# Crystals of space group Imma compared by volume per atom and formation energy

We calculated the volume per atom and formation energy for 13 crystals of space group Imma with LDA in VASP 6.6.1, and the results are listed below.

\begin{tabular}{lrr}
\hline
crystal & volume per atom (Å³) & formation energy (eV/atom) \\
\hline
MgGe2O4 & 11.222 & -2.1391 \\
MgZnCu & 14.165 & -0.2150 \\
ScAlN2 & 9.634 & -1.8467 \\
ScAlMgO4 & 10.419 & -3.4986 \\
MgSn2O4 & 13.409 & -2.0909 \\
RbVFeO6 & 12.363 & -1.8665 \\
ZrSnS4 & 22.365 & -1.0149 \\
MgCuHg & 17.070 & -0.1086 \\
MgPtPb & 19.759 & -0.4244 \\
ScZnAlO4 & 10.332 & -3.1182 \\
PdPt & 14.487 & -0.0301 \\
MgCdPbO4 & 12.919 & -1.7271 \\
MgSi2O4 & 10.307 & -2.6350 \\
\hline
\end{tabular}

The volume per atom runs from 9.634 Å³ for ScAlN2 up to 22.365 Å³ for ZrSnS4. Crystals with a larger volume per atom mostly have a higher formation energy as well.

MgGe2O4 and ScAlN2 go against this. With 11.222 Å³, MgGe2O4 has the larger volume per atom (for ScAlN2 it is 9.634 Å³), but the formation energy of MgGe2O4, -2.1391 eV/atom, is lower than that of ScAlN2, -1.8467 eV/atom. ZrSnS4 and PdPt are another exception: ZrSnS4 has the larger volume per atom (22.365 Å³ against 14.487 Å³), yet its formation energy is lower than that of PdPt (-1.0149 eV/atom against -0.0301 eV/atom). Look at the series MgSi2O4 10.307 Å³, MgGe2O4 11.222 Å³, MgSn2O4 13.409 Å³. Only one element is swapped, each time for the next one down its group, and the volume per atom goes up every time. Averaged over the 7 crystals that contain oxygen, the volume per atom is 11.567 Å³. Over all the others, it is 16.247 Å³.